For 11 crystals of three elements, the table lists the minimum optical phonon frequency and Debye temperature as computed with PET-OMat-S. I ran all calculations in UPET 0.3.1.

```
crystal            min. optical phonon at Γ (cm⁻¹)  elastic Debye temperature (K)
GaFe3N (Pm-3m)                               141.3                          568.8
Li18Ga5Si3 (P3m1)                             34.1                          388.8
TaNbN (P4/nmm)                                87.9                          369.2
YIn2Ru3 (P6/mmm)                            −103.5                          256.0
ZrCuPb2 (P4/nmm)                              22.5                          134.1
Hf3CN2 (Immm)                                128.3                          497.3
Co2NiIr (P4/mmm)                             121.8                          426.0
CoPt3Si8 (R-3m)                               20.3                          235.3
AlGa5Sb6 (Cm)                                 42.3                          247.3
Zr2FeNi3 (R-3m)                               97.3                          369.4
Si3Ge3Sn2 (Pm)                                31.7                          324.2
```

A higher Debye temperature mostly goes along with a higher minimum optical phonon frequency in this set. Compare Li18Ga5Si3 and TaNbN. The Debye temperature of Li18Ga5Si3 is higher (388.8 K against 369.2 K), but its minimum optical phonon frequency is lower (34.1 cm⁻¹ against 87.9 cm⁻¹), contrary to the tendency. GaFe3N shows the highest Debye temperature in the table, 568.8 K, while ZrCuPb2 shows the lowest, 134.1 K. Averaged over the 3 crystals that contain nitrogen, the Debye temperature is 478.4 K. The remaining crystals average 297.6 K.

Following common practice, I give imaginary phonon frequencies in the table as negative values, and each of them marks the structure as unstable in this form.